**Calculated minimum direct gaps of crystals that contain lead**

This table gives calculated values of minimum direct gaps for 12 crystals that contain lead. The calculations were done with r2SCAN in the unnamed plane-wave code. A separate method, PBE, was used to relax the crystal structures before these calculations were run. The mean atomic mass is included for comparison. It follows from the formula rather than from the calculations.

\begin{tabular}{lrrr}
\hline
crystal & structure & mean atomic mass (u) & minimum direct gap (eV) \\
\hline
SrSc4PbO8 & Amm2 & 43.0 & 3.25 \\
ScNbPb2O6 & Pmm2 & 64.8 & 2.75 \\
ZrTiPb2O6 & P4mm & 64.9 & 3.34 \\
VPb2SbO6 & Amm2 & 68.3 & 1.81 \\
SrLa4PbO8 & Amm2 & 69.9 & 3.67 \\
Ba4ZrHfPb2O12 & P4/mmm & 71.3 & 0.63 \\
HfPbO3 & Cm & 86.7 & 2.06 \\
HgSnPb4S6 & P-3m1 & 111.7 & 0.60 \\
Pb4SeS3 & R-3m & 125.5 & 0.74 \\
Zn2Pb2Te3Se & R3m & 125.9 & 1.41 \\
SnPb6Se7 & I4/mmm & 136.8 & 0.39 \\
Pb4TeSeS2 & R3m & 137.4 & 0.83 \\
\hline
\end{tabular}

Of the crystals in the table, SrLa4PbO8 has the largest minimum direct gap, at 3.67 eV, and SnPb6Se7 has the smallest, at 0.39 eV. As a rule, crystals with a higher mean atomic mass have a smaller minimum direct gap, though there are exceptions. Compare SrLa4PbO8 with ScNbPb2O6. Although SrLa4PbO8 has the higher mean atomic mass of the two (69.9 u and 64.8 u), its minimum direct gap of 3.67 eV is larger than the 2.75 eV of ScNbPb2O6.

Whether every one of these crystals can be made is not something these calculations reveal, and some exist only on paper.